## Point defects in crystals that contain silicon, with calculated density of states near the Fermi level and substitution energy

Calculated data: density of states near the Fermi level and substitution energy of 9 point defects in crystals that contain silicon. Method: PBEsol. Program: VASP.

| crystal | crystal structure | defect | DOS within 0.4 eV of the Fermi level (states/eV per atom) | substitution energy (eV) |
|---|---|---|---|---|
| CoNi2Si6 | Immm | Cu-doped, cell of 36 atoms | 0.21 | 0.8 |
| Ti7TaSi8 | Pmmm | Nb-doped, cell of 32 atoms | 0.59 | 0.4 |
| TiSi | Cmmm | Hf-doped, cell of 32 atoms | 0.59 | 0.3 |
| SiGe3Sn2 | P3m1 | As-doped, cell of 24 atoms | 0.16 | 0.2 |
| Si6GeC3 | Cm | Al-doped, cell of 30 atoms | 0.16 | 1.2 |
| Pt2SiGe | Pmc2_1 | Fe-doped, cell of 32 atoms | 0.27 | 0.3 |
| TaSiC2 | P6_3mc | Bi-doped, cell of 32 atoms | 0.34 | 3.6 |
| NbWSi3Ge | Pm | Ga-doped, cell of 24 atoms | 0.28 | 0.7 |
| Ti3VSi8 | C222 | Hf-doped, cell of 24 atoms | 0.30 | 0.4 |

Bi-doped TaSiC2 has the highest substitution energy in the table, 3.6 eV. As-doped SiGe3Sn2 has the lowest substitution energy, 0.2 eV. Substitution energy says little about density of states near the Fermi level in this set. No clear pattern shows. Defects: neutral. Reference for exchanged atoms: the pure elements.